Using SIESTA with AM05, we computed the mean nearest-neighbour distance, band gap and formation energy of 12 crystals that contain yttrium. The table gives the values. Unlike the other columns, the mean atomic mass followed directly from the formula. Band gaps calculated with AM05 are usually smaller than measured ones.

| crystal | mean nearest-neighbour distance (Å) | band gap (eV) | mean atomic mass (u) | formation energy (eV/atom) |
|---|---|---|---|---|
| Y2Si2O7 (C2/m) | 1.7502 | 4.96 | 31.5 | −3.24 |
| La5YO9 (P3m1) | 2.3874 | 3.79 | 61.8 | −3.49 |
| Y2In3N5 (R-3m) | 2.3758 | 1.05 | 59.2 | −0.75 |
| Y3CCl5 (P-62m) | 2.6754 | 0.91 | 50.7 | −1.32 |
| YScAlN3 (P3m1) | 2.2136 | 0.21 | 33.8 | −1.75 |
| Y3H5C (P-62m) | 2.2352 | 0.00 | 31.5 | −0.26 |
| Y2Sc3N5 (R-3m) | 2.2995 | 0.00 | 38.3 | −2.07 |
| Y2AlNi2 (Immm) | 2.6236 | 0.00 | 64.4 | −0.50 |
| YZnSn (Ima2) | 2.7595 | 0.00 | 91.0 | −0.49 |
| YSb (rock salt) | 3.0621 | 0.00 | 105.3 | −1.21 |
| Y2Zn17 (R-3m) | 2.5547 | 0.00 | 67.9 | −0.28 |
| YAs (rock salt) | 2.8804 | 0.00 | 81.9 | −1.62 |

The largest mean nearest-neighbour distance in the table was found for YSb, at 3.0621 Å. The smallest mean nearest-neighbour distance was that of Y2Si2O7, at 1.7502 Å. There was a general trend in the table for the mean nearest-neighbour distance to be larger when the mean atomic mass was higher. An exception to this was found in La5YO9 compared with Y3CCl5: 61.8 u against 50.7 u for the mean atomic mass, which is higher for La5YO9, but 2.3874 Å against 2.6754 Å for the mean nearest-neighbour distance, which is smaller for La5YO9.